Results for crystals that contain silver: density of states near the Fermi level, density and formation energy

Below are the density of states near the Fermi level, density and formation energy of 9 crystals that contain silver, all calculated with r2SCAN using the unnamed code.

```
crystal     structure  DOS within 0.2 eV of the Fermi level (states/eV per atom)  density (g/cm³)  formation energy (eV/atom)
Cu2AgSbSe4      I-42m                                                       0.10             5.78                       −0.21
CsAgF3         I4/mcm                                                       0.23             5.64                       −2.08
Li3Ag3Sn2        Pmm2                                                       0.25             6.72                       −0.24
AgIrSi2        Pmn2_1                                                       0.33             9.64                       −0.10
Hf2Ag          I4/mmm                                                       0.36            12.57                       −0.11
GaAgTeSe       P4/mmm                                                       0.40             7.01                       −0.19
CuAgSb2         P-3m1                                                       0.42             7.97                        0.08
Ag4Te3           R-3m                                                       0.59             7.83                       −0.02
AgW         CsCl type                                                       1.18            14.87                        1.29
```

The formation energy and the density of states near the Fermi level tend to move together in this set: crystals with a higher formation energy usually have a higher density of states near the Fermi level. The tendency does not hold for AgIrSi2 and GaAgTeSe. With −0.10 eV/atom against −0.19 eV/atom, AgIrSi2 has the higher formation energy, but its density of states near the Fermi level, 0.33 states/eV per atom, is lower than that of GaAgTeSe, 0.40 states/eV per atom. The highest formation energy in the table belongs to AgW (1.29 eV/atom), the lowest to CsAgF3 (−2.08 eV/atom).